# A table of crystals of space group F222 with their lattice parameter b and maximum zone-centre phonon frequency without LO shift

We consider 8 crystals of space group F222. Their lattice parameter b and maximum zone-centre phonon frequency without LO shift, given in the table, are results of PET-MAD-S 1.6 calculations carried out in UPET 0.3.1.

| crystal | b (Å) | max. phonon at Γ, no LO shift (cm⁻¹) |
|---|---|---|
| HfNbGe4 | 8.752 | 249 |
| ZrNbGe4 | 8.834 | 279 |
| TiNbGe4 | 8.643 | 285 |
| TiVSi2Ge2 | 8.270 | 370 |
| ZrTiSi2Ge2 | 8.701 | 372 |
| TiNbSi4 | 8.294 | 410 |
| NbWSi4 | 8.163 | 431 |
| ZrWSi4 | 8.325 | 443 |

Of the crystals in the table, ZrWSi4 has the highest maximum zone-centre phonon frequency without LO shift, at 443 cm⁻¹, and HfNbGe4 the lowest, at 249 cm⁻¹. A larger lattice parameter b is generally accompanied by a lower maximum zone-centre phonon frequency without LO shift in this table. The tendency does not hold in every case. Compare ZrWSi4 and TiVSi2Ge2: the former has the larger lattice parameter b (8.325 Å against 8.270 Å), but its maximum zone-centre phonon frequency without LO shift is higher (443 cm⁻¹ against 370 cm⁻¹). If we separate the 5 crystals that contain silicon from the rest, we find a mean maximum zone-centre phonon frequency without LO shift of 405 cm⁻¹ for them and of 271 cm⁻¹ for the others.